# Table of change in volume per atom, distance to the site's neighbours and substitution energy for point defects in crystals that contain bismuth

We calculate the change in volume per atom, distance to the site's neighbours and substitution energy of 9 point defects in crystals that contain bismuth. We use MACE-MPA-0 and run the calculations in MACE. The table below shows the results.

```
crystal    crystal structure                      defect  change in volume (%)  mean distance to neighbours (Å)  substitution energy (eV)
NaTi2BiO6                 R3  Sb-doped, cell of 40 atoms                  1.03                            1.988                      5.30
Ag2BiO3                   Pc  Pd-doped, cell of 24 atoms                 -1.24                            2.028                     -0.72
La2BiO2               I4/mmm  Nd-doped, cell of 25 atoms                  0.71                            2.352                      0.14
LaBiTeO2                I4mm  Pb-doped, cell of 25 atoms                  1.90                            2.609                     -0.31
AlGaBi2                   Cm  Sb-doped, cell of 24 atoms                 -0.85                            2.709                     -0.38
GdYPt2Bi2                R3m  Zr-doped, cell of 24 atoms                 -1.02                            2.777                      0.80
GaBi             zinc blende  Ge-doped, cell of 32 atoms                  0.15                            2.798                      0.48
YNiBi           half-Heusler  Se-doped, cell of 24 atoms                 -1.08                            2.858                     -0.03
YBi2BrO4              P4/mmm   S-doped, cell of 32 atoms                 -1.53                            3.670                      2.19
```

Sb-doped NaTi2BiO6 has the highest substitution energy in the table, at 5.30 eV. Pd-doped Ag2BiO3 has the lowest, at -0.72 eV. The distance to the site's neighbours neither rises nor falls in any clear way with the substitution energy here. The defects are neutral. Their energies are for atoms exchanged with the pure elements.